Crystals of three elements: density, mean nearest-neighbour distance and formation energy

The table lists density, mean nearest-neighbour distance and formation energy for 19 crystals of three elements. All values were calculated with vdW-DF-cx in SIESTA.

| crystal | structure | density (g/cm³) | mean nearest-neighbour distance (Å) | formation energy (eV/atom) |
|---|---|---|---|---|
| Ni3Au3Sn2 | Amm2 | 13.2 | 2.6811 | 0.0699 |
| Y2Pd2Pb | P4/mbm | 9.0 | 2.8590 | −0.8800 |
| LaLuO3 | I4/mcm | 8.3 | 2.2205 | −3.6993 |
| ZnPbTe2 | R-3m | 7.6 | 2.9898 | −0.2576 |
| Hg6Se5S | P3m1 | 7.6 | 2.6656 | −0.2478 |
| LaGaO3 | R-3c | 7.2 | 2.0724 | −2.9303 |
| NbBiO4 | Cmmm | 7.0 | 2.0477 | −2.0973 |
| Zn2Sn3O5 | R-3m | 7.0 | 2.3268 | −1.1224 |
| GeSnTe2 | Cm | 6.2 | 2.9477 | −0.2304 |
| Ga2Ge3Te6 | R3m | 6.1 | 2.8314 | −0.1698 |
| WSnS4 | P-3m1 | 6.1 | 2.5205 | −0.6404 |
| BiAsS2 | P3m1 | 6.0 | 2.7143 | −0.2639 |
| ZrTaS4 | P2/m | 5.5 | 2.4879 | −1.4962 |
| LiSbO3 | R-3 | 5.0 | 2.0384 | −1.6649 |
| MgCoO2 | P3m1 | 4.1 | 1.9663 | −1.7019 |
| MgCoF4 | Cmmm | 3.8 | 2.0164 | −2.7129 |
| CuSi2P3 | Imm2 | 3.2 | 2.2526 | −0.1781 |
| KCdCl3 | cubic perovskite | 3.1 | 2.7878 | −1.7981 |
| Na3AsS3 | R3c | 2.6 | 2.5512 | −0.9841 |

The largest mean nearest-neighbour distance in the table belongs to ZnPbTe2. The smallest belongs to MgCoO2. Formation energy and mean nearest-neighbour distance tend to go together. Where the formation energy is higher, the mean nearest-neighbour distance is usually larger too. Compare CuSi2P3 with KCdCl3. CuSi2P3 has the higher formation energy: −0.1781 eV/atom against −1.7981 eV/atom. Its mean nearest-neighbour distance is smaller, though: 2.2526 Å against 2.7878 Å.